## Volume per atom and density of crystals that contain fluorine

The volume per atom and density of 16 crystals that contain fluorine were calculated with PBE in the unnamed code, and the results are collected in the following table. The mean atomic mass listed in the table is obtained from the formula and does not depend on the calculations.

\begin{tabular}{lrrrr}
\hline
crystal & structure & volume per atom (Å³) & mean atomic mass (u) & density (g/cm³) \\
\hline
ZnBrF5 & P4/mmm & 11.67 & 34.32 & 4.89 \\
Ta2F & CdI2 type & 15.26 & 126.97 & 13.82 \\
Bi3F & P6/mmm & 29.84 & 161.48 & 8.99 \\
KF & P6\_3/mmc & 24.06 & 29.05 & 2.00 \\
YF & R-3m & 19.81 & 53.95 & 4.52 \\
KCdCO3F & P-6m2 & 14.61 & 32.93 & 3.74 \\
Ge2F3 & P6/mmm & 20.68 & 40.45 & 3.25 \\
Si2F3 & C2/m & 13.26 & 22.63 & 2.83 \\
Na2F3 & P-3m1 & 13.52 & 20.59 & 2.53 \\
BaPdF3 & P6\_3/mmc & 17.65 & 60.15 & 5.66 \\
LiF & P6\_222 & 9.33 & 12.97 & 2.31 \\
NaF & NiAs type & 13.16 & 20.99 & 2.65 \\
TlPbF3 & cubic perovskite & 22.88 & 93.71 & 6.80 \\
MnF2 & P-3m1 & 16.49 & 30.98 & 3.12 \\
WS2F & P6/mmm & 18.07 & 66.74 & 6.13 \\
Si4F & I4/mmm & 18.60 & 26.27 & 2.35 \\
\hline
\end{tabular}

A higher density is, for most entries, accompanied by a higher mean atomic mass. This does not apply to every pair. Na2F3 has a higher density than KF (2.53 g/cm³ and 2.00 g/cm³) and nevertheless a lower mean atomic mass (20.59 u and 29.05 u). That KF is less dense than Na2F3 while having heavier atoms is explained by the greater room its atoms occupy, with a volume per atom of 24.06 Å³ against 13.52 Å³. Density is mean atomic mass divided by volume per atom, so this is the whole explanation.